## Defect formation energy, maximum shift of a host atom and outward shift of the neighbours for a set of point defects in crystals that contain calcium

For 9 point defects in crystals that contain calcium, the table gives the defect formation energy, maximum shift of a host atom and outward shift of the neighbours as calculated with r2SCAN in VASP 6.6.1.

\begin{tabular}{lrrrrr}
\hline
crystal & crystal structure & defect & defect formation energy (eV) & max. shift of a host atom (Å) & mean outward shift of neighbours (Å) \\
\hline
CaN2 & I4/mmm & Ca vacancy, cell of 23 atoms & 0.986 & 0.05 & 0.0 \\
CaAl2 & cubic Laves & Al-on-Ca antisite, cell of 24 atoms & 0.854 & 0.11 & 0.0 \\
CaLaCd2 & Heusler & Ca-on-La antisite, cell of 32 atoms & 0.291 & 0.03 & 0.0 \\
CaPb3 & Cu3Au type & Ca-on-Pb antisite, cell of 32 atoms & -0.989 & 0.17 & 0.0 \\
Na3CaYSe4 & P-43m & Ca-on-Na antisite, cell of 36 atoms & 0.330 & 0.15 & 0.0 \\
CaLi2ZrAs4 & P4mm & As-on-Li antisite, cell of 32 atoms & 1.604 & 0.15 & 0.1 \\
CaPd3O4 & Pm-3n & Ca vacancy, cell of 31 atoms & 6.854 & 0.11 & 0.1 \\
CaRh2 & cubic Laves & Rh vacancy, cell of 23 atoms & 0.771 & 0.08 & 0.0 \\
BaCaTi2O6 & Amm2 & Ti vacancy, cell of 29 atoms & 12.806 & 1.43 & -0.1 \\
\hline
\end{tabular}

The defect formation energy does not follow the maximum shift of a host atom in any evident way in this table.

Convention: neutral defects, with energies for atoms exchanged with the pure elements.